The table below lists the maximum zone-centre phonon frequency without LO shift and minimum optical phonon frequency of 14 crystals that contain scandium, all calculated with PET-OMat-S in UPET 0.3.1.

```
crystal             max. phonon at Γ, no LO shift (cm⁻¹)  min. optical phonon at Γ (cm⁻¹)
ScAl2N3 (P3m1)                                    755.40                              134
Sc7GaN8 (C2/m)                                    633.06                               92
ScBiO3 (R3c)                                      627.96                               78
YSc4InN6 (P4mm)                                   626.81                               93
Sc5Al2InN8 (I-4m2)                                620.46                              109
ScIn4SbAs5N (P3m1)                                554.63                               20
ScTi2BiO6 (R3)                                    518.90                               71
Li2ScTaRh4 (R-3m)                                 415.99                               84
Sc2VS4Cl2 (I4/mmm)                                378.44                              -87
Sc2AgAsSe2 (I-4m2)                                265.43                               26
ScNbSn2 (Pmn2_1)                                  221.82                               60
Lu3Sc5Se (P-62m)                                  210.66                               65
Sc2AlAg5 (R-3m)                                   209.61                               58
Sc2HfNbAg4 (Pmm2)                                 202.22                               42
```

ScAl2N3 has the highest minimum optical phonon frequency in the table at 134 cm⁻¹, while Sc2VS4Cl2 has the lowest at -87 cm⁻¹. On the whole, a higher minimum optical phonon frequency goes along with a higher maximum zone-centre phonon frequency without LO shift in this set. This does not hold for Lu3Sc5Se and ScIn4SbAs5N: the minimum optical phonon frequency of Lu3Sc5Se is higher (65 cm⁻¹ compared with 20 cm⁻¹), but its maximum zone-centre phonon frequency without LO shift is lower, 210.66 cm⁻¹ against 554.63 cm⁻¹. A further case that does not fit is Sc2AlAg5 compared with Sc2VS4Cl2: even with the higher minimum optical phonon frequency of the two, 58 cm⁻¹ against -87 cm⁻¹, Sc2AlAg5 shows a lower maximum zone-centre phonon frequency without LO shift of 209.61 cm⁻¹, while Sc2VS4Cl2 sits at 378.44 cm⁻¹. Averaged over the 3 entries that contain aluminium, the minimum optical phonon frequency is 100 cm⁻¹, while the remaining crystals average 49 cm⁻¹. As for the phonon table, the negative frequencies are imaginary ones written with a minus sign. Their presence means this form of the structure is not stable.